Calculated densities of crystals that contain zinc

The table lists the densities of 12 crystals that contain zinc, as calculated with PBEsol in the unnamed plane-wave code. The mean atomic mass in the table is not a result of the calculations but follows from the formula.

```
crystal	structure	density (g/cm³)	mean atomic mass (u)
ZnNi	P4/mmm	8.98	62
ZnTe	zinc blende	5.74	96
Zn8SO7	Cm	5.51	42
Zn3Sb4O6F6	I-43m	5.45	47
Zn7CdSe8	F-43m	5.42	75
MgZnBe5CdTe8	Cm	5.18	79
ZnF2	rutile	4.93	34
Zn2Be7CdSe5O5	P1	4.77	39
ZnO	Pm-3n	4.68	41
ZnSnP2	chalcopyrite	4.58	62
ZnS	wurtzite	4.21	49
RbZn	Fd-3m	3.70	75
```

The highest density in the table is found for ZnNi (8.98 g/cm³), the lowest for RbZn (3.70 g/cm³). In this set, the density and the mean atomic mass appear to be unrelated. A clear difference in mean atomic mass is found between Zn8SO7 (42 u) and Zn7CdSe8 (75 u), despite a nearly identical density of 5.51 g/cm³ and 5.42 g/cm³.